In the table, 11 films that contain germanium appear with their mean nearest-neighbour distance and surface energy. Each value was calculated with PET-MAD-S 1.6 in UPET.

| crystal | crystal structure | film | mean nearest-neighbour distance (Å) | surface energy (J/m²) |
|---|---|---|---|---|
| GeSb2Te4(10-11) | R-3m | 3.7 Å | 2.907 | 0.348 |
| Sc2GeTe4(100) | I-4m2 | 8.8 Å | 2.810 | 0.259 |
| Ge5Te4S(010) | Cm | 4.2 Å | 2.644 | 0.214 |
| VWGe4(110) | C2/m | 6.1 Å | 2.571 | 1.533 |
| WGe2(100) | I4/mmm | 5.0 Å | 2.551 | 1.803 |
| PtGe(001) | Pnma | 6.1 Å | 2.536 | 1.081 |
| TiPtGe2(100) | Pmn2_1 | 3.7 Å | 2.482 | 1.192 |
| TiSiGe(010) | P2_1/c | 4.9 Å | 2.451 | 1.766 |
| Pt3Ge(010) | C2/m | 11.7 Å | 2.448 | 1.819 |
| Si2Ge2SnC(11-20) | P3m1 | 7.5 Å | 2.160 | 1.259 |
| Cr3GeN(100) | P-42_1m | 10.6 Å | 1.993 | 2.400 |

The mean nearest-neighbour distance was largest for GeSb2Te4(10-11) and smallest for Cr3GeN(100), with values of 2.907 Å and 1.993 Å. On the whole, the mean nearest-neighbour distance was smaller where the surface energy was higher.

For WGe2(100) compared with Si2Ge2SnC(11-20), the tendency was reversed. The surface energy was 1.803 J/m² against 1.259 J/m², while the mean nearest-neighbour distance was 2.551 Å against 2.160 Å, so WGe2(100) had the higher surface energy and still the larger mean nearest-neighbour distance. Likewise, GeSb2Te4(10-11) did not follow the pattern. Its surface energy was 0.348 J/m², higher than the 0.214 J/m² of Ge5Te4S(010), while its mean nearest-neighbour distance was 2.907 Å and thus larger than the 2.644 Å found for Ge5Te4S(010).